Calculated values of formation energy, density and volume per atom for crystals of four elements

Using CP2K with PBE, the formation energy, density and volume per atom were calculated for 9 crystals of four elements, and the table below presents them side by side. The mean atomic mass given in the table is not a result of the calculations but follows directly from the chemical formula.

| crystal | structure | formation energy (eV/atom) | density (g/cm³) | mean atomic mass (u) | volume per atom (Å³) |
|---|---|---|---|---|---|
| LaYGa2O6 | R32 | −2.60 | 6.467 | 46 | 11.89 |
| Ca2HfGeO6 | P4/mmm | −2.70 | 5.718 | 43 | 12.41 |
| Sr3ZrHfO7 | I4mm | −3.24 | 5.880 | 54 | 15.17 |
| Ti2TaMoSi4 | Pmm2 | −0.36 | 6.635 | 61 | 15.17 |
| Zr2TeSO2 | P2_1 | −2.23 | 5.923 | 62 | 17.48 |
| Hf2Si3Ge4C | R3m | 0.24 | 6.808 | 74 | 18.14 |
| KTiSn2O6 | Amm2 | −1.72 | 3.432 | 42 | 20.34 |
| Si3Ge4Sn2C | R3m | 0.40 | 4.575 | 62 | 22.66 |
| In4Sb2PN | R3m | 0.12 | 5.420 | 93 | 28.64 |

The formation energy ranges from −3.24 eV/atom for Sr3ZrHfO7 up to 0.40 eV/atom for Si3Ge4Sn2C, so these two crystals mark the lowest and the highest formation energy in the table. On the whole, the volume per atom and the formation energy rise together: where the volume per atom is larger, the formation energy is mostly higher too, with some exceptions. Compare Sr3ZrHfO7 with LaYGa2O6: Sr3ZrHfO7 has the larger volume per atom, 15.17 Å³ against 11.89 Å³, while its formation energy of −3.24 eV/atom is lower than the −2.60 eV/atom of LaYGa2O6. A mean formation energy of −2.50 eV/atom is found for the 5 crystals that contain oxygen, against 0.10 eV/atom for all the rest.